We calculated the lattice parameter a and product of resistivity and mean free path for 14 crystals of space group R3m using PBEsol in Quantum ESPRESSO, and the results are gathered in the table. The mean atomic mass in the table is taken from the formula, not from the calculations.

```
crystal  mean atomic mass (u)  a (Å)  resistivity × mean free path (×10⁻¹⁶ Ω m²)
BaZn2Ni                    82   4.26                                       12.29
BaNiCu2                    81   4.16                                       13.13
ZrHfN2                     74   3.46                                       12.47
ZrTiN2                     42   3.35                                       13.21
TiNbN2                     42   3.25                                        9.86
HfTiC                      79   3.17                                       13.21
ZrVC                       51   3.14                                        9.11
Nb2AlC                     56   3.08                                       12.73
TaNbVC2                    70   3.07                                       12.25
Ta2AlC                    100   3.06                                       13.22
TiTaVC2                    61   3.03                                       18.23
TaVWC2                     88   3.02                                        7.91
Ti2GaN                     45   2.97                                       15.07
V2AlC                      35   2.87                                       11.86
```

If you sort the entries by mean atomic mass, the product of resistivity and mean free path does not follow any clear pattern. In V2AlC 11.86 ×10⁻¹⁶ Ω m², Nb2AlC 12.73 ×10⁻¹⁶ Ω m², Ta2AlC 13.22 ×10⁻¹⁶ Ω m², a single element moves down its group from one entry to the next, and each step brings a rise in the product of resistivity and mean free path.